# Crystals that contain copper: density and mean nearest-neighbour distance

This table holds calculated density and mean nearest-neighbour distance for 7 crystals that contain copper. The method is PET-OMAD-S+D3(BJ), and the program is UPET. The column with the mean atomic mass needs no calculation. The formula fixes it.

| crystal | density (g/cm³) | mean atomic mass (u) | mean nearest-neighbour distance (Å) |
|---|---|---|---|
| AlCuO2 (R-3m) | 5.2 | 31 | 1.856 |
| AlCuO2 (P6_3/mmc) | 5.2 | 31 | 1.856 |
| GaCuO2 (P6_3/mmc) | 6.4 | 41 | 1.869 |
| InCuO2 (P6_3/mmc) | 6.5 | 53 | 1.903 |
| Cu2BrCl (P-4m2) | 5.2 | 61 | 2.295 |
| AlCuSe2 (I-42d) | 5.0 | 62 | 2.369 |
| ZnCu2SnSe2S2 (P1) | 5.5 | 67 | 2.299 |

Down one group of the periodic table: AlCuO2 (P6_3/mmc) 1.856 Å, GaCuO2 1.869 Å, InCuO2 1.903 Å. The mean nearest-neighbour distance goes up at each step. Crystals with a larger mean nearest-neighbour distance mostly have a higher mean atomic mass too. Compare AlCuSe2 and ZnCu2SnSe2S2. The mean nearest-neighbour distance of AlCuSe2 is larger, 2.369 Å against 2.299 Å, but its mean atomic mass is lower: 62 u against 67 u.